For 7 crystals that contain phosphorus, the table gives the net spin moment per atom, mean nearest-neighbour distance and Fermi velocity as calculated with r2SCAN in VASP. The column of mean atomic mass is derived from the formula rather than calculated.

```
crystal               mean atomic mass (u)  net moment per atom (μB)  mean nearest-neighbour distance (Å)  mean Fermi velocity (×10⁵ m/s)
TmNiP (half-Heusler)                    86                       0.6                               2.5471                            0.38
DyP (rock salt)                         97                       2.5                               2.8340                            0.51
TmP (rock salt)                        100                       0.9                               2.8067                            1.16
VNiP (half-Heusler)                     47                       0.7                               2.3490                            1.58
TiVP2 (Imm2)                            40                       0.2                               2.4218                            2.12
MgCoPI (Pmm2)                           60                       0.6                               2.4314                            4.07
MnP (NiAs type)                         43                       1.5                               2.4124                            4.39
```

Where the Fermi velocity is higher, the mean atomic mass is mostly lower. The tendency does not hold for TmP and TmNiP: the Fermi velocity of TmP is higher (1.16 ×10⁵ m/s against 0.38 ×10⁵ m/s), but its mean atomic mass, 100 u, is higher than that of TmNiP, 86 u. Of the crystals listed, MnP has the highest Fermi velocity, at 4.39 ×10⁵ m/s, and TmNiP the lowest Fermi velocity, at 0.38 ×10⁵ m/s.